This table covers 13 crystals of space group I4/m and gives formation energy, elastic constant C11 and Poisson's ratio for each. The values come from PET-OMAD-S calculations run in UPET.

| crystal | formation energy (eV/atom) | C11 (GPa) | Poisson's ratio |
|---|---|---|---|
| ZrHf4N5 | -1.95 | 532.0 | 0.256 |
| Hf5CN4 | -1.80 | 528.0 | 0.239 |
| Sc4AlN5 | -1.88 | 413.6 | 0.198 |
| Sc4InN5 | -1.62 | 366.4 | 0.222 |
| TiW4 | -0.07 | 365.2 | 0.334 |
| AgW4 | 0.42 | 342.1 | 0.357 |
| Ti5S4 | -1.43 | 165.4 | 0.249 |
| Mg5TeS4 | -1.31 | 127.0 | 0.223 |
| Y5AuTe4 | -1.28 | 125.7 | 0.301 |
| CdPb4Te5 | -0.34 | 90.4 | 0.298 |
| Sn4S5 | -0.44 | 88.0 | 0.325 |
| B2Te5 | 0.24 | 64.7 | 0.147 |
| In2Te5 | -0.20 | 43.0 | 0.214 |

Sort the rows by formation energy, and the elastic constant C11 mostly falls. Compare AgW4 with Sn4S5. The formation energy is 0.42 eV/atom for AgW4 and -0.44 eV/atom for Sn4S5. The elastic constant C11 is 342.1 GPa and 88.0 GPa. So AgW4 has the higher formation energy and yet the higher elastic constant C11.

At the top for elastic constant C11 stands ZrHf4N5, with 532.0 GPa. At the bottom stands In2Te5, with 43.0 GPa. The mean elastic constant C11 is 460.0 GPa for the 4 crystals that contain nitrogen, and 156.8 GPa for the rest.